Point defects in crystals that contain carbon: maximum shift of a host atom, outward shift of the neighbours, density of states near the Fermi level and defect formation energy

Calculations with PBEsol in Quantum ESPRESSO 7.5 give the maximum shift of a host atom, outward shift of the neighbours, density of states near the Fermi level and defect formation energy of the 7 point defects in crystals that contain carbon listed in the table below.

```
crystal  crystal structure                                     defect  max. shift of a host atom (Å)  mean outward shift of neighbours (Å)  DOS within 0.4 eV of the Fermi level (states/eV per atom)  defect formation energy (eV)
Nb3WC4               Pm-3m         Nb-on-W antisite, cell of 32 atoms                           0.02                                   0.0                                                       0.38                         -1.73
TaC                 P6_3mc  C vacancy (site 1 of 2), cell of 31 atoms                           0.24                                  -0.2                                                       0.41                          1.29
Nb2PC             P6_3/mmc                C vacancy, cell of 31 atoms                           0.05                                   0.0                                                       0.32                          1.33
Hf2CN                 R-3m               Hf vacancy, cell of 27 atoms                           0.13                                   0.1                                                       0.16                          5.56
TiTaC2                R-3m               Ti vacancy, cell of 31 atoms                           0.07                                   0.1                                                       0.26                          7.67
ZrTiC2                R-3m               Ti vacancy, cell of 27 atoms                           0.12                                   0.1                                                       0.29                          9.29
ZrHfC2                Pmmn               Zr vacancy, cell of 31 atoms                           0.10                                   0.1                                                       0.26                          9.39
```

For the crystals at hand, the defect formation energy does not follow the maximum shift of a host atom in any recognisable way. The maximum shift of a host atom spans a range from 0.02 Å for the Nb-on-W antisite in Nb3WC4 up to 0.24 Å for the C vacancy in TaC.

Here the defects carry no charge, and atoms added or removed are exchanged with the pure elements.